## On the distance to the site's neighbours and density of states near the Fermi level of barium-doped crystals

The 16 barium-doped crystals in the following table are characterised by their distance to the site's neighbours and density of states near the Fermi level, each value being the result of a calculation with PBEsol in VASP.

| crystal | crystal structure | defect | mean distance to neighbours (Å) | DOS within 0.4 eV of the Fermi level (states/eV per atom) |
|---|---|---|---|---|
| SrPtSi | P2_13 | Ba-doped, cell of 24 atoms | 3.65 | 0.254 |
| SrPt2 | cubic Laves | Ba-doped, cell of 24 atoms | 3.28 | 0.555 |
| SrAg2Ge2 | I4/mmm | Ba-doped, cell of 25 atoms | 3.44 | 0.326 |
| SrCd | CsCl type | Ba-doped, cell of 32 atoms | 3.50 | 0.716 |
| CsRb3 | Fm-3m | Ba-doped, cell of 32 atoms | 4.77 | 0.992 |
| LaRu3Si2 | P6/mmm | Ba-doped, cell of 36 atoms | 3.42 | 0.555 |
| CsOs2O6 | Fd-3m | Ba-doped, cell of 36 atoms | 2.95 | 0.561 |
| CsO2 | I4/mmm | Ba-doped, cell of 24 atoms | 2.77 | 1.294 |
| LaB6 | Pm-3m | Ba-doped, cell of 56 atoms | 3.06 | 0.127 |
| SrAl4 | I4/mmm | Ba-doped, cell of 25 atoms | 3.49 | 0.292 |
| LaRh2B2C | I4/mmm | Ba-doped, cell of 30 atoms | 2.83 | 0.421 |
| La2CuSi3 | P-6m2 | Ba-doped, cell of 24 atoms | 3.27 | 0.549 |
| SrNb3O6 | R3m | Ba-doped, cell of 70 atoms | 2.67 | 0.431 |
| LaPt5 | P6/mmm | Ba-doped, cell of 36 atoms | 3.38 | 0.644 |
| CsRbSb2O6 | Fm-3m | Ba-doped, cell of 40 atoms | 2.83 | 0.061 |
| Sr2TiTaO6 | P4/mmm | Ba-doped, cell of 40 atoms | 2.85 | 0.200 |

The highest density of states near the Fermi level in the table belongs to Ba-doped CsO2 and the lowest to Ba-doped CsRbSb2O6, the two values being 1.294 states/eV per atom and 0.061 states/eV per atom. In this table the distance to the site's neighbours does not follow the density of states near the Fermi level in any evident manner. The 4 crystals that contain caesium have a mean density of states near the Fermi level of 0.727 states/eV per atom, whereas the others average 0.422 states/eV per atom.